## Computed mean nearest-neighbour distance and density, crystals of space group Cm

Calculated mean nearest-neighbour distance and density for 12 crystals of space group Cm are tabulated here. Method: SevenNet-l3i5, program: SevenNet.

```
crystal       mean nearest-neighbour distance (Å)  density (g/cm³)
YGa2InO6                                    1.968              5.7
Zn3CuO4                                     1.987              5.5
In5SbAs4                                    2.699              5.3
TaNbAl2O8                                   1.882              5.2
Sc2AlGaIn2N6                                2.012              5.0
Sc3Al2InN6                                  2.154              5.0
Sc2AlGaN4                                   2.119              4.8
ScAlGa2O6                                   1.862              4.5
MgSnO2                                      2.001              4.5
SiSn                                        2.507              4.5
MgZnSi2GeO8                                 1.726              4.0
Li2Ga2Se3S                                  2.380              3.8
```

- Knowing the density of a crystal here says little about its mean nearest-neighbour distance.
- The density ranges from 3.8 g/cm³ for Li2Ga2Se3S to 5.7 g/cm³ for YGa2InO6.
- Crystals that contain indium, 4 in all, show a mean density of 5.2 g/cm³. For the others the mean is 4.6 g/cm³.